Crystals that contain copper compared by bulk modulus, density, Poisson's ratio and Young's modulus

For 10 crystals that contain copper, we calculated the bulk modulus, density, Poisson's ratio and Young's modulus with MACE-MPA-0 in MACE 0.3.16, and the results are listed in the table.

| crystal | structure | bulk modulus (GPa) | density (g/cm³) | Poisson's ratio | Young's modulus (GPa) |
|---|---|---|---|---|---|
| Ni3CuSn2 | P-6m2 | 130.40 | 9.2 | 0.407 | 73 |
| Cu12Sn3Sb | Pmm2 | 103.83 | 8.9 | 0.365 | 84 |
| Al4NiCu | C2/m | 114.39 | 4.6 | 0.375 | 85 |
| CuAu | P4/mmm | 131.56 | 14.3 | 0.383 | 92 |
| NbCu5 | R-3c | 150.35 | 8.6 | 0.381 | 108 |
| Nb2CoCu | P4/mmm | 159.80 | 8.7 | 0.364 | 130 |
| AlNiCuRu | P4mm | 179.69 | 8.4 | 0.338 | 174 |
| NiCu2Pt | R3m | 176.92 | 12.2 | 0.326 | 185 |
| CoNiCu | P3m1 | 172.18 | 8.9 | 0.299 | 208 |
| Co2Ni3Cu | Cm | 183.48 | 8.9 | 0.300 | 220 |

Of all the crystals listed, CuAu has the highest density (14.3 g/cm³) and Al4NiCu the lowest (4.6 g/cm³). Knowing the Poisson's ratio of a crystal here tells you little about its density. With 0.383 and 0.381, CuAu and NbCu5 are almost equal in Poisson's ratio, yet the density is 14.3 g/cm³ for CuAu and 8.6 g/cm³ for NbCu5.